The following table gives calculated values for 11 sheets that contain selenium. The layer spacing, density of states near the Fermi level and mean nearest-neighbour distance were computed with PBE+D3(BJ), and all runs were performed with VASP 6.6.1.

| crystal | form | layer spacing (Å) | DOS within 0.2 eV of the Fermi level (states/eV per atom) | mean nearest-neighbour distance (Å) |
|---|---|---|---|---|
| PtSeS | 5 layers | 4.76 | 0.165 | 2.448 |
| HfTeSe | parallel, Te over Se | 7.04 | 0.214 | 2.735 |
| TiSeS | parallel, Se over Ti | 6.00 | 0.250 | 2.452 |
| Pt2TeSe3 | 3 layers | 9.76 | 0.275 | 2.567 |
| Bi3Se4 | 2 layers | 12.47 | 0.360 | 2.906 |
| TiTeSe | parallel, Se over Te | 6.92 | 0.436 | 2.609 |
| TiMoSe4 | 2 layers | 6.28 | 0.551 | 2.531 |
| Pt2TeSe | parallel, Se over Pt | 6.88 | 0.565 | 2.529 |
| TaSe2 | parallel, Se over Se | 6.84 | 0.801 | 2.598 |
| NbTeSe | 5 layers | 6.54 | 1.002 | 2.659 |
| NiSe | 4 layers | 5.18 | 1.169 | 2.354 |

The values of mean nearest-neighbour distance are bounded by those of Bi3Se4 and NiSe, at 2.906 Å and 2.354 Å respectively. Where the mean nearest-neighbour distance is larger, the layer spacing is usually larger too. This does not hold for NbTeSe and Pt2TeSe3. The mean nearest-neighbour distance is 2.659 Å for NbTeSe and 2.567 Å for Pt2TeSe3, while the layer spacing is 6.54 Å and 9.76 Å, so the layer spacing of NbTeSe is smaller.